The following table contains the calculated lattice parameter a, maximum zone-centre phonon frequency without LO shift and minimum optical phonon frequency for 8 crystals of space group P312 that contain fluorine. All values were obtained with PET-MAD-S 1.6 in UPET 0.3.1.

| crystal | a (Å) | max. phonon at Γ, no LO shift (cm⁻¹) | min. optical phonon at Γ (cm⁻¹) |
|---|---|---|---|
| BaGaAgF6 | 5.79 | 530.0 | -34.12 |
| BaGaCuF6 | 5.52 | 531.2 | -35.18 |
| BaNaGaF6 | 5.54 | 531.4 | 45.53 |
| BaLiGaF6 | 5.21 | 543.2 | 52.57 |
| LiZnAlF6 | 4.84 | 571.7 | 144.66 |
| CaLiAlF6 | 4.98 | 577.0 | 134.26 |
| LiMgAlF6 | 4.80 | 578.3 | 191.37 |
| SrLiAlF6 | 5.06 | 584.0 | 93.22 |

- Of the crystals in the table, BaGaAgF6 had the largest lattice parameter a (5.79 Å) and LiMgAlF6 the smallest lattice parameter a (4.80 Å).
- On the whole, the lattice parameter a and the minimum optical phonon frequency moved in opposite directions: crystals whose lattice parameter a was larger mostly had a lower minimum optical phonon frequency.
- For BaGaAgF6 and BaGaCuF6, the relation was reversed: BaGaAgF6 had the larger lattice parameter a (5.79 Å, compared with 5.52 Å), yet its minimum optical phonon frequency (-34.12 cm⁻¹) was higher than that of BaGaCuF6 (-35.18 cm⁻¹).

Any negative phonon frequency in the table corresponds to an imaginary mode. For the structures concerned, this meant that they were not stable in the form studied.